Table of surface energy and work function for films with (110) faces

Below are calculated surface energy and work function for 10 films with (110) faces. The values come from PBEsol calculations run in GPAW.

| crystal | crystal structure | film | surface energy (J/m²) | work function (eV) |
|---|---|---|---|---|
| TiCo2Sn(110) | Heusler | 6.4 Å | 1.83 | 4.423 |
| LaSb(110) | rock salt | 9.1 Å | 1.03 | 3.576 |
| AlFe(110) | CsCl type | 8.3 Å | 2.21 | 4.631 |
| Cu(110) | fcc | 8.8 Å | 1.87 | 4.464 |
| YAl(110) | CsCl type | 7.6 Å | 1.32 | 3.725 |
| MnFe2Ni3(110) | Pmmm | 8.1 Å | 2.50 | 4.956 |
| TiCoCu2(110) | P4mm | 6.4 Å | 1.83 | 4.725 |
| Ni2AuBi(110) | Heusler | 8.9 Å | 0.79 | 4.543 |
| NiPtSi2(110) | P4mm | 4.6 Å | 0.97 | 4.994 |
| HfTiN2(110) | P4/mmm | 6.6 Å | 1.54 | 2.501 |

No systematic dependence of the work function on the surface energy is apparent. MnFe2Ni3(110) marks the upper end of the surface energy range with 2.50 J/m², and Ni2AuBi(110) the lower end with 0.79 J/m².